This section reports calculated bulk modulus and lattice parameter a for 8 crystals of space group Fm-3m that contain oxygen. All values come from r2SCAN calculations carried out in VASP.

```
crystal,bulk modulus (GPa),a (Å)
Ca6SiGeO2,65.23,9.4222
Rb2NbBiO6,148.64,8.2514
Ba2MnTeO6,130.87,8.2192
Ba2MnWO6,137.11,8.2138
Ba2MnMoO6,135.69,8.1865
BaSrNb2O6,187.17,8.1398
SrNb2PbO6,192.38,8.0967
K2TaNbO6,202.20,7.9930
```

Of the crystals listed, Ca6SiGeO2 has the largest lattice parameter a, at 9.4222 Å, and K2TaNbO6 the smallest lattice parameter a, at 7.9930 Å. The lattice parameter a and the bulk modulus broadly move in opposite directions: entries whose lattice parameter a is larger mostly have a bulk modulus that is lower. Rb2NbBiO6 and Ba2MnMoO6 illustrate an exception: the lattice parameter a of Rb2NbBiO6 (8.2514 Å) is larger than that of Ba2MnMoO6 (8.1865 Å), but the bulk modulus of Rb2NbBiO6 (148.64 GPa) is higher than that of Ba2MnMoO6 (135.69 GPa). Averaged over the 4 crystals that contain niobium, the lattice parameter a is 8.1202 Å. For the remaining crystals the average is 8.5104 Å.

Calculations of this kind do not show whether all of these crystals can be made, and some exist only on paper.